Computed outward shift of the neighbours and maximum shift of a host atom for point defects in crystals that contain copper

Calculations with MACE-MPA-0 in MACE give the outward shift of the neighbours and maximum shift of a host atom of 14 point defects in crystals that contain copper, collected in the table.

```
crystal     crystal structure                                                                                              defect  mean outward shift of neighbours (Å)  max. shift of a host atom (Å)
Ba4Cu2S3O3                 Cm                                                          Ba vacancy (site 4 of 4), cell of 35 atoms                                 0.314                           0.83
Sr2CuO3                  Immm                                                                 Sr-on-Cu antisite, cell of 30 atoms                                 0.195                           0.24
CuSn                NiAs type                                                                 Sn-on-Cu antisite, cell of 32 atoms                                 0.188                           0.23
Cu3Ag              Cu3Au type                                                                 Ag-on-Cu antisite, cell of 32 atoms                                 0.054                           0.06
Al3Cu2                  P-3m1                                                                 Al-on-Cu antisite, cell of 30 atoms                                 0.052                           0.12
Ti2AlCu                  Pmmm                                                                        Cu vacancy, cell of 31 atoms                                 0.014                           0.08
TaCu3Se4                P-43m                                                                        Cu vacancy, cell of 31 atoms                                 0.008                           0.06
Cu2Sb                  P4/nmm                                                                        Sb vacancy, cell of 23 atoms                                 0.000                           0.13
Al5CuMo2               P4/mmm                                                                        Cu vacancy, cell of 31 atoms                                -0.008                           0.02
Al3Ni2Cu                 P4mm                                                                 Ni-on-Cu antisite, cell of 24 atoms                                -0.010                           0.08
CuPt                     R-3m                                                                        Cu vacancy, cell of 31 atoms                                -0.018                           0.02
Cu3SbSe4               Pmn2_1                                                          Cu vacancy (site 2 of 2), cell of 31 atoms                                -0.038                           0.11
TiAl4Cu                  Cmmm                                                   Ti-on-Al antisite (site 5 of 5), cell of 24 atoms                                -0.083                           0.28
AlInCu2O4                C2/m  O vacancy (next to 2 Al, 1 Cu and 1 In), −0.5% biaxial strain in the (001) plane, cell of 31 atoms                                -0.089                           0.85
```

The outward shift of the neighbours and the maximum shift of a host atom show no clear relation in this table. A mean maximum shift of a host atom of 0.64 Å is found for the 3 crystals that contain oxygen, against 0.11 Å for all others.